Crystals that contain gallium, with calculated mean nearest-neighbour distance and density

Calculations with vdW-DF-C09 in SIESTA 5.4.2 gave the mean nearest-neighbour distance and density shown here. The table contains 18 crystals that contain gallium. No calculation was needed for the mean atomic mass. The formula determines it.

```
crystal             structure  mean atomic mass (u)  mean nearest-neighbour distance (Å)  density (g/cm³)
GaAgTe2                 I-42d                108.20                                2.694            5.802
GaIn7WSe7                P3m1                100.63                                2.629            6.226
GaSb3Te2Se4                Cm                100.61                                2.816            6.122
GaIn3SbAs3                 Pm                 95.09                                2.602            5.442
Ga2InSbAs2               P3m1                 87.64                                2.568            5.338
GaInAs2                 P-4m2                 83.60                                2.537            5.322
GaSb3Te2S4                 Cm                 81.84                                2.643            5.421
GaBSb2                    R3m                 81.01                                2.394            5.719
Ga5SbAs4                  R3m                 77.01                                2.491            5.207
Ga2SbP                   P3m1                 73.05                                2.459            4.883
GaCuSe2                 I-42d                 72.80                                2.429            5.411
GaInAsP                    Cm                 72.61                                2.461            4.901
Ga2In2AsN3                R3m                 60.75                                2.082            6.141
LuGaO3       cubic perovskite                 58.54                                2.052            8.926
GaBAs2                    R3m                 57.59                                2.192            5.187
GaS                    P6_3mc                 50.89                                2.360            3.928
Li2Ga2SiGe              P-4m2                 42.34                                2.565            4.036
ScGaO3                    R3c                 32.54                                1.968            5.027
```

The mean nearest-neighbour distance mostly rises with the mean atomic mass. Crystals with a higher mean atomic mass usually show a larger mean nearest-neighbour distance. GaBSb2 and Li2Ga2SiGe go against this tendency. GaBSb2 has the higher mean atomic mass of the two (81.01 u against 42.34 u). Yet its mean nearest-neighbour distance is smaller (2.394 Å against 2.565 Å). The largest value of the mean nearest-neighbour distance is 2.816 Å, for GaSb3Te2Se4. The smallest is 1.968 Å, for ScGaO3.

Not every crystal listed here is known to be synthesizable. Some exist only as calculated structures.